# Point defects in crystals that contain selenium: maximum atomic spin moment and gap between filled and empty levels

This memo covers 7 point defects in crystals that contain selenium. For each, maximum atomic spin moment and gap between filled and empty levels were calculated with r2SCAN, using the unnamed code.

```json
[
  {"crystal": "WTeSe", "crystal structure": "–", "defect": "P-doped, sheet, cell of 36 atoms", "max. spin moment of an atom (μB)": 0.2, "gap between filled and empty levels (eV)": 0.39},
  {"crystal": "InCuSe2", "crystal structure": "I-42d", "defect": "Ni-doped, cell of 32 atoms", "max. spin moment of an atom (μB)": 0.8, "gap between filled and empty levels (eV)": 0.00},
  {"crystal": "ZnCu2SiSe4", "crystal structure": "Pmn2_1", "defect": "Sb-doped, cell of 32 atoms", "max. spin moment of an atom (μB)": 0.1, "gap between filled and empty levels (eV)": 0.02},
  {"crystal": "Ga2HgSe4", "crystal structure": "I-4", "defect": "5% Bi", "max. spin moment of an atom (μB)": 0.2, "gap between filled and empty levels (eV)": 0.46},
  {"crystal": "PbSe", "crystal structure": "rock salt", "defect": "V-doped, cell of 32 atoms", "max. spin moment of an atom (μB)": 2.7, "gap between filled and empty levels (eV)": 0.31},
  {"crystal": "MgSe", "crystal structure": "zinc blende", "defect": "middle pair of Mn dopants, cell of 54 atoms", "max. spin moment of an atom (μB)": 4.5, "gap between filled and empty levels (eV)": 2.84},
  {"crystal": "ZnSe", "crystal structure": "zinc blende", "defect": "far pair of Fe dopants, cell of 54 atoms", "max. spin moment of an atom (μB)": 3.4, "gap between filled and empty levels (eV)": 0.00}
]
```

Knowing the maximum atomic spin moment of a crystal in this table does not help predict its gap between filled and empty levels.